## Results for films that contain aluminium: mean nearest-neighbour distance and work function

Calculations with PBE in SIESTA 5.4.2 gave the mean nearest-neighbour distance and work function of 11 films that contain aluminium. These values are collected in the table.

```
crystal,crystal structure,film,mean nearest-neighbour distance (Å),work function (eV)
TiAl2(010),–,"12 Å, Al at the surface",2.73,3.98
AlNi(110),CsCl type,12.3 Å,2.48,4.59
ZnAl2(10-10),CdI2 type,7.3 Å,2.69,3.90
Ti2Al3Co(010),–,"12 Å, Co at the surface",2.64,3.24
V2ZnAl(110),P4/mmm,3.7 Å,2.54,3.50
BaAl4(100),–,"9 Å, Al at the surface",2.87,3.09
AlFe(110),CsCl type,6.0 Å,2.49,4.46
AlCo3Pt2(110),–,"11 Å, Al at the surface",2.59,4.33
Al2CoIr(110),–,"8 Å, Al at the surface",2.50,4.76
AlNi2As(100),Pmn2_1,5.3 Å,2.37,4.47
AlRu(110),CsCl type,8.4 Å,2.59,4.54
```

For BaAl4(100), the mean nearest-neighbour distance is 2.87 Å. No other crystal here reaches that. At the other end stands AlNi2As(100), with 2.37 Å. In most pairs of crystals, the one with the larger work function has the smaller mean nearest-neighbour distance. Check Al2CoIr(110) and AlNi2As(100) for yourself. Al2CoIr(110) has the larger work function (4.76 eV, against 4.47 eV for AlNi2As(100)), yet its mean nearest-neighbour distance (2.50 Å) is larger than that of AlNi2As(100) (2.37 Å). Another counterexample is TiAl2(010) compared with Ti2Al3Co(010). TiAl2(010) has the larger work function (3.98 eV vs. 3.24 eV). Its mean nearest-neighbour distance is larger (2.73 Å vs. 2.64 Å).